### Calculated net spin moment per atom, degree of spin polarisation near the Fermi level and density of states near the Fermi level of crystals of space group Pm that contain phosphorus

The table below lists the net spin moment per atom, degree of spin polarisation near the Fermi level and density of states near the Fermi level of 8 crystals of space group Pm that contain phosphorus, all calculated with PBE in GPAW 26.7.0.

| crystal | net moment per atom (μB) | degree of spin polarisation (%) | DOS within 0.2 eV of the Fermi level (states/eV per atom) |
|---|---|---|---|
| FeMoSbP | 0.26 | 17.93 | 0.769 |
| FeMoPbP | 0.24 | 30.89 | 0.537 |
| Fe3Co3AsP2 | 0.70 | 73.00 | 0.641 |
| FeMoBiP | 0.30 | 7.13 | 0.824 |
| Mn3FeP4 | 0.57 | 50.72 | 0.606 |
| Fe3Ni3AsP2 | 0.40 | 65.96 | 0.681 |
| Fe3Ir3AsP2 | 0.69 | 67.07 | 0.453 |
| Fe3Rh3AsP2 | 0.70 | 76.62 | 0.684 |

- With nearly equal degree of spin polarisation near the Fermi level, 65.96 % for Fe3Ni3AsP2 and 67.07 % for Fe3Ir3AsP2, the two crystals still have a clearly different net spin moment per atom, 0.40 μB and 0.69 μB.
- There is a general tendency for the net spin moment per atom to be larger where the degree of spin polarisation near the Fermi level is higher.
- FeMoPbP goes against this. Its degree of spin polarisation near the Fermi level is higher than that of FeMoBiP (30.89 % against 7.13 %), yet its net spin moment per atom is smaller (0.24 μB against 0.30 μB).
- Taking the 3 crystals that contain molybdenum on their own gives a mean net spin moment per atom of 0.27 μB, while the rest of the table averages 0.61 μB.